My calculations with PBEsol in GPAW 26.7.0 gave the maximum shift of a host atom, gap between filled and empty levels and outward shift of the neighbours of the 15 tellurium vacancies shown in the table.

| crystal | crystal structure | defect | max. shift of a host atom (Å) | gap between filled and empty levels (eV) | mean outward shift of neighbours (Å) |
|---|---|---|---|---|---|
| Zn4Te3Se | Amm2 | Te vacancy (site 2 of 2), cell of 31 atoms | 1.25 | 0.862 | −0.24 |
| ZnCdTeSe | P3m1 | Te vacancy, cell of 35 atoms | 1.15 | 1.027 | −0.15 |
| YInTeSe | R3m | Te vacancy, cell of 27 atoms | 1.02 | 0.720 | −0.49 |
| Ge5Te3S2 | Cm | Te vacancy (site 1 of 3), cell of 29 atoms | 0.91 | 0.092 | −0.30 |
| Zn3Hg3Te5Se | P3m1 | Te vacancy (site 4 of 5), cell of 35 atoms | 0.78 | 0.000 | −0.47 |
| Zn6Te3SeS2 | P3m1 | Te vacancy (site 3 of 3), cell of 35 atoms | 0.69 | 0.240 | −0.41 |
| ScGeBiTe4 | – | Te vacancy (next to 3 Ge and 3 Sc), sheet, cell of 27 atoms | 0.63 | 0.670 | −0.10 |
| Ge3TeSeS | P3m1 | Te vacancy, cell of 23 atoms | 0.54 | 0.330 | −0.15 |
| GaGeTe | – | Te vacancy, sheet, cell of 23 atoms | 0.53 | 0.150 | −0.15 |
| Bi2Sb2Te5Se | – | Te vacancy (site 3 of 5), sheet, cell of 19 atoms | 0.31 | 0.000 | −0.14 |
| K4SnTe4 | P-43m | Te vacancy, cell of 35 atoms | 0.29 | 0.516 | −0.20 |
| GeSnTe2 | P4/mmm | Te vacancy (next to 2 Ge and 4 Sn), cell of 31 atoms | 0.27 | 0.000 | −0.16 |
| BiSb3Te6 | – | Te vacancy (site 5 of 6), sheet, cell of 19 atoms | 0.24 | 0.420 | −0.09 |
| MoTe2 | – | Te vacancy, sheet, cell of 35 atoms | 0.17 | 0.864 | −0.06 |
| Bi4Te5Se | – | Te vacancy (site 2 of 3), sheet, cell of 19 atoms | 0.15 | 0.457 | −0.08 |

Of all the crystals in the table, the Te vacancy in Zn4Te3Se has the largest maximum shift of a host atom (1.25 Å) and the Te vacancy in Bi4Te5Se the smallest (0.15 Å). When I compared the maximum shift of a host atom with the outward shift of the neighbours, a larger maximum shift of a host atom was most of the time linked to a smaller outward shift of the neighbours. An example that breaks the pattern is the Te vacancy in ScGeBiTe4 compared with the Te vacancy in GeSnTe2. Its maximum shift of a host atom (0.63 Å) is larger than that of the Te vacancy in GeSnTe2 (0.27 Å), and still its outward shift of the neighbours (−0.10 Å) is larger than the −0.16 Å of the Te vacancy in GeSnTe2. I split the table into the 4 crystals that contain zinc and the rest. The first group has a mean maximum shift of a host atom of 0.97 Å, the second one of 0.46 Å.